## Comparison of densities of states near the Fermi level across crystals that contain lithium

This page collects the densities of states near the Fermi level of 9 crystals that contain lithium, as calculated with rSCAN in GPAW. For the structures, we used geometries relaxed with PBE. The mean atomic mass depends only on the formula, so it is not an outcome of the calculations.

| crystal | DOS within 0.2 eV of the Fermi level (states/eV per atom) | mean atomic mass (u) |
|---|---|---|
| LiC6 (P6/mmm) | 0.159 | 11.3 |
| LiSi2 (CdI2 type) | 0.373 | 21.0 |
| Li2ZnSi3 (P3m1) | 0.178 | 27.3 |
| LiFeP (P4/nmm) | 0.480 | 31.3 |
| LiNiP (P4/nmm) | 0.669 | 32.2 |
| Li2CuGe (F-43m) | 0.257 | 37.5 |
| LiAg (CsCl type) | 0.278 | 57.4 |
| LiAg2Ge (Heusler) | 0.242 | 73.8 |
| LiAg2 (P-3m1) | 0.276 | 74.2 |

We see no consistent pattern between the density of states near the Fermi level and the mean atomic mass among these entries. The density of states near the Fermi level ranges from 0.159 states/eV per atom for LiC6 up to 0.669 states/eV per atom for LiNiP.